The table below lists the defect formation energy and maximum shift of a host atom of 10 silicon vacancies in crystals that contain silicon, all calculated with PET-OMat-S in UPET 0.3.1.

```
crystal	crystal structure	defect	defect formation energy (eV)	max. shift of a host atom (Å)
VWMoSi6	Fmm2	Si vacancy (next to 1 Mo, 5 Si, 3 V and 1 W), cell of 26 atoms	2.71	0.105
Ni2Si	Pnma	Si vacancy, cell of 23 atoms	0.72	0.131
HfTi3Si4	Pm	Si vacancy (site 3 of 4), cell of 31 atoms	2.45	0.131
TiReSi	P-62m	Si vacancy (6-fold site), cell of 26 atoms	3.45	0.141
VWSi2C4	P3m1	Si vacancy (site 2 of 2), cell of 31 atoms	4.29	0.328
Si6GeC5	Cm	Si vacancy (site 2 of 6), cell of 35 atoms	5.13	0.333
Si8Ge3C5	P-4	Si vacancy (4-fold site), cell of 31 atoms	2.16	0.516
Si6Ge5C	Cm	Si vacancy (site 3 of 4), cell of 35 atoms	1.82	0.620
ZrSiC2	Pmc2_1	Si vacancy, cell of 31 atoms	4.01	1.214
Si6Ge5Sn	P3m1	Si vacancy (site 4 of 6), cell of 35 atoms	2.92	1.915
```

In this table, the maximum shift of a host atom and the defect formation energy show no clear relation. The defect formation energy ranges from 0.72 eV for the Si vacancy in Ni2Si up to 5.13 eV for the Si vacancy in Si6GeC5.

Each defect is neutral, and its energy is taken relative to the pure elements with which atoms are exchanged.